Effective hole mass and minimum direct gap of crystals of two elements

Calculated effective hole mass and minimum direct gap are given for 16 crystals of two elements. The calculations were done with vdW-DF-C09 in SIESTA.

| crystal | structure | hole mass (mₑ) | minimum direct gap (eV) |
|---|---|---|---|
| MgF2 | rutile | 3.040 | 6.843 |
| MgH2 | rutile | 0.962 | 4.542 |
| Li2Se | antifluorite | 0.597 | 3.412 |
| Li2Te | antifluorite | 0.485 | 3.181 |
| CsH | CsCl type | 0.422 | 2.744 |
| SnBr2 | Pnma | 0.574 | 2.308 |
| WS2 | P6_3/mmc | 0.616 | 1.870 |
| PtO2 | CdI2 type | 2.103 | 1.859 |
| Sc2Se3 | R-3m | 0.734 | 1.784 |
| Mg3P2 | P-3m1 | 0.290 | 1.748 |
| AuCl | P4_2/ncm | 0.802 | 1.744 |
| WSe2 | P6_3/mmc | 0.843 | 1.570 |
| AuBr | P4_2/ncm | 0.718 | 1.392 |
| GaP | wurtzite | 0.235 | 1.270 |
| AuI | P4_2/ncm | 0.505 | 1.233 |
| Rb2Se3 | Cmc2_1 | 1.264 | 0.704 |

At the top of the range in effective hole mass stands MgF2, with 3.040 mₑ. At the bottom stands GaP, with 0.235 mₑ. Between effective hole mass and minimum direct gap, no clear connection appears in this table.

A mean effective hole mass of 1.431 mₑ is obtained for the 3 crystals that contain magnesium. The remaining crystals give 0.761 mₑ. Consider AuCl 0.802 mₑ, AuBr 0.718 mₑ, AuI 0.505 mₑ. One element is replaced by the next one down its group. The effective hole mass falls every time.